### Point defects in crystals that contain palladium: calculated density of states near the Fermi level and maximum atomic spin moment

We report the density of states near the Fermi level and maximum atomic spin moment of 11 point defects in crystals that contain palladium. Every value results from a calculation with PBE in VASP.

| crystal | crystal structure | defect | DOS within 0.4 eV of the Fermi level (states/eV per atom) | max. spin moment of an atom (μB) |
|---|---|---|---|---|
| MnZnPd4 | P2_1/m | Zn-on-Pd antisite (next to 1 Mn, 8 Pd and 4 Zn), cell of 24 atoms | 0.40 | 3.93 |
| LiPd2Sn | Heusler | Fe-doped, cell of 32 atoms | 0.43 | 2.19 |
| FePd | P4/mmm | Pd-on-Fe antisite, +1.2% biaxial strain in the (001) plane, cell of 32 atoms | 0.85 | 3.06 |
| MnFePd6 | Fm-3m | Fe vacancy, cell of 31 atoms | 0.89 | 3.93 |
| FeNiPdPt | Pmmm | 12.5% Ge | 0.96 | 3.20 |
| Co2Pd | CdI2 type | 5.56% Zn | 1.07 | 1.80 |
| MnCoNiPd | Pmmm | 25% Zn | 1.08 | 3.44 |
| CoPd | R-3m | Pd vacancy, cell of 31 atoms | 1.29 | 1.93 |
| NiPd5 | P-3m1 | Li-doped, cell of 24 atoms | 1.39 | 0.93 |
| NiPd | P-3m1 | 8.33% Cu | 1.47 | 0.78 |
| Ni2PdPt | Pmmm | Pt vacancy, cell of 31 atoms | 1.49 | 0.82 |

- The table spans density of states near the Fermi level values between 0.40 states/eV per atom, for the Zn-on-Pd antisite in MnZnPd4, and 1.49 states/eV per atom, for the Pt vacancy in Ni2PdPt.
- A higher density of states near the Fermi level mostly goes with a smaller maximum atomic spin moment in this set.
- The trend does not hold for MnCoNiPd with 25% Zn and Fe-doped LiPd2Sn. Although the density of states near the Fermi level of MnCoNiPd with 25% Zn is higher (1.08 states/eV per atom against 0.43 states/eV per atom), its maximum atomic spin moment is larger (3.44 μB against 2.19 μB).
- Co2Pd with 5.56% Zn and MnCoNiPd with 25% Zn show that a similar density of states near the Fermi level (1.07 states/eV per atom, 1.08 states/eV per atom) does not imply a similar maximum atomic spin moment (1.80 μB, 3.44 μB).
- The 5 crystals that contain nickel have a mean density of states near the Fermi level of 1.28 states/eV per atom, and the remaining ones a mean density of states near the Fermi level of 0.82 states/eV per atom.